Progress table: change in volume per atom and maximum gap near the Fermi level of tin-doped crystals

This report covers 8 tin-doped crystals. For each of them I calculated the change in volume per atom and maximum gap near the Fermi level with r2SCAN in the unnamed code, and the table gives the values.

| crystal | crystal structure | defect | change in volume (%) | max. gap near the Fermi level (eV) |
|---|---|---|---|---|
| GeO2 | Pbcn | Sn-doped, cell of 24 atoms | 3.7 | 2.63 |
| Nb2O5 | Pbam | Sn-doped, cell of 28 atoms | 2.9 | 2.31 |
| B3BiO6 | C2 | Sn-doped, cell of 40 atoms | 6.2 | 1.85 |
| SiC | P6_3mc | Sn-doped, cell of 72 atoms | 3.3 | 1.21 |
| AlIn3S6 | R3 | Sn-doped, cell of 40 atoms | 2.5 | 0.95 |
| Ag2GeS3 | Cmc2_1 | Sn-doped, cell of 36 atoms | 1.5 | 0.86 |
| CdSiP2 | I-42d | Sn-doped, cell of 32 atoms | 1.1 | 0.52 |
| Ga2In2As3P | R3m | Sn-doped, cell of 32 atoms | 1.0 | 0.37 |

- Broadly, a crystal with a larger maximum gap near the Fermi level also has a larger change in volume per atom in these results.
- I note an exception in Sn-doped GeO2 compared with Sn-doped B3BiO6: its maximum gap near the Fermi level is larger (2.63 eV versus 1.85 eV), while its change in volume per atom is smaller (3.7 % versus 6.2 %).
- Sn-doped B3BiO6 comes out with the largest change in volume per atom in the table, 6.2 %, while the smallest change in volume per atom, 1.0 %, belongs to Sn-doped Ga2In2As3P.
- Averaged over the 3 crystals that contain oxygen, the change in volume per atom is 4.3 %. For the rest it is 1.9 %.